Crystals of space group P-4m2 that contain phosphorus and their calculated mean nearest-neighbour distance and Debye temperature

The mean nearest-neighbour distance and Debye temperature given below for 14 crystals of space group P-4m2 that contain phosphorus come from calculations with PET-MAD-S 1.6 in UPET.

| crystal | mean nearest-neighbour distance (Å) | elastic Debye temperature (K) |
|---|---|---|
| In2AsP | 2.5921 | 253.20 |
| Li2Zn2SbP | 2.5513 | 371.61 |
| AlIn5P6 | 2.5130 | 309.74 |
| Al2SbP | 2.4809 | 363.60 |
| Ga2SbP | 2.4683 | 312.02 |
| ScAlP2 | 2.4382 | 315.54 |
| Al4As3P | 2.4316 | 411.70 |
| GaInP2 | 2.4245 | 346.35 |
| Al2AsP | 2.4038 | 447.69 |
| Ga2AsP | 2.3955 | 363.90 |
| Al4AsP3 | 2.3867 | 491.10 |
| InBAsP | 2.2565 | 381.69 |
| GaBP2 | 2.1091 | 623.94 |
| Al2PN | 2.0928 | 667.54 |

At one end of the range sits In2AsP, whose mean nearest-neighbour distance is 2.5921 Å, and at the other end sits Al2PN, with 2.0928 Å. On the whole, crystals with a larger mean nearest-neighbour distance tend to have a lower Debye temperature, although the trend is not without exceptions. A counterexample is Li2Zn2SbP, whose mean nearest-neighbour distance (2.5513 Å) is larger than that of ScAlP2 (2.4382 Å) but whose Debye temperature (371.61 K) is higher than the value for ScAlP2 (315.54 K). The mean nearest-neighbour distance follows no steady trend along Al2AsP 2.4038 Å, Ga2AsP 2.3955 Å, In2AsP 2.5921 Å, even though only one element changes down its group.